The substitution energy, distance to the site's neighbours and change in volume per atom given here for 8 tantalum-doped crystals that contain nitrogen are computed values. They come from PET-OMat-S calculations carried out with UPET.

| crystal | crystal structure | defect | substitution energy (eV) | mean distance to neighbours (Å) | change in volume (%) |
|---|---|---|---|---|---|
| Hf4C3N | Pm-3m | Ta-doped, cell of 32 atoms | 0.6 | 2.27 | −0.74 |
| Zr2Hf2CN3 | R-3m | Ta-doped, cell of 32 atoms | 1.8 | 2.25 | −0.81 |
| HfNbN2 | P-6m2 | Ta-doped, cell of 36 atoms | 1.4 | 2.23 | −0.40 |
| WMo3N4 | P-3m1 | Ta-doped, cell of 32 atoms | −1.6 | 2.23 | 0.45 |
| Hf5VC2N4 | Cm | Ta-doped, cell of 36 atoms | 1.7 | 2.24 | −0.12 |
| Hf2TiNbN4 | P2/m | Ta-doped, cell of 32 atoms | 1.8 | 2.20 | −0.48 |
| NbVN2 | Pmm2 | Ta-doped, cell of 32 atoms | −0.2 | 2.18 | 1.51 |
| TiCrN2 | R-3m | Ta-doped, cell of 28 atoms | 1.4 | 2.12 | 1.08 |

The change in volume per atom of Ta-doped NbVN2 is the largest in this set, at 1.51 %. At the other end, Ta-doped Zr2Hf2CN3 has a change in volume per atom of −0.81 %. Distance to the site's neighbours and change in volume per atom tend to move in opposite directions. Where the distance to the site's neighbours is larger, the change in volume per atom is usually smaller. An example against the trend is Ta-doped Hf5VC2N4. Its distance to the site's neighbours of 2.24 Å exceeds the 2.20 Å of Ta-doped Hf2TiNbN4. Its change in volume per atom of −0.12 % is nonetheless larger than that of Ta-doped Hf2TiNbN4, which is −0.48 %. Splitting the table helps here. The 5 crystals that contain hafnium average −0.51 % in change in volume per atom, and the rest average 1.01 %. All defects are neutral. Their energies refer to atoms exchanged with the pure elements.